Calculated maximum atomic spin moment, maximum gap near the Fermi level, distance to the site's neighbours and change in volume per atom: manganese-doped crystals that contain oxygen

Calculated maximum atomic spin moment, maximum gap near the Fermi level, distance to the site's neighbours and change in volume per atom are given here for 11 manganese-doped crystals that contain oxygen. The method is r2SCAN, and the program is the unnamed code.

| crystal | crystal structure | defect | max. spin moment of an atom (μB) | max. gap near the Fermi level (eV) | mean distance to neighbours (Å) | change in volume (%) |
|---|---|---|---|---|---|---|
| PbTiO3 | P4mm | Mn-doped, cell of 40 atoms | 2.5 | 1.6 | 1.883 | -2.9 |
| WO3 | P6/mmm | Mn-doped, cell of 24 atoms | 2.3 | 0.7 | 1.869 | -1.8 |
| MgGeO3 | R-3 | Mn-doped, cell of 40 atoms | 4.3 | 2.4 | 2.163 | 1.0 |
| NiO | R-3m | Mn-doped, cell of 28 atoms | 4.2 | 1.6 | 2.136 | 1.2 |
| InGaZnO4 | R3m | Mn-doped, cell of 49 atoms | 3.6 | 1.1 | 2.073 | -1.1 |
| Ta2O5 | C2/c | Mn-doped, cell of 28 atoms | 1.9 | 1.3 | 1.894 | -2.2 |
| SnO2 | Pa-3 | Mn-doped, cell of 48 atoms | 2.8 | 1.8 | 1.953 | -1.5 |
| In2Si2O7 | C2/m | Mn-doped, cell of 33 atoms | 3.5 | 1.3 | 2.057 | -1.8 |
| ThTi2O6 | C2/c | Mn-doped, cell of 36 atoms | 2.5 | 2.9 | 1.899 | -0.6 |
| ScVO4 | I4_1/a | Mn-doped, cell of 24 atoms | 1.6 | 1.6 | 1.701 | -0.4 |
| ZnO | zinc blende | Mn-doped, cell of 54 atoms | 4.2 | 0.6 | 2.029 | 0.4 |

A larger distance to the site's neighbours mostly goes with a larger maximum atomic spin moment. This is a tendency, not a strict rule. One exception is Mn-doped InGaZnO4. Its distance to the site's neighbours of 2.073 Å exceeds the 2.029 Å of Mn-doped ZnO. Its maximum atomic spin moment, 3.6 μB, is nevertheless smaller than the 4.2 μB of Mn-doped ZnO. The maximum atomic spin moment ranges from 1.6 μB for Mn-doped ScVO4 to 4.3 μB for Mn-doped MgGeO3.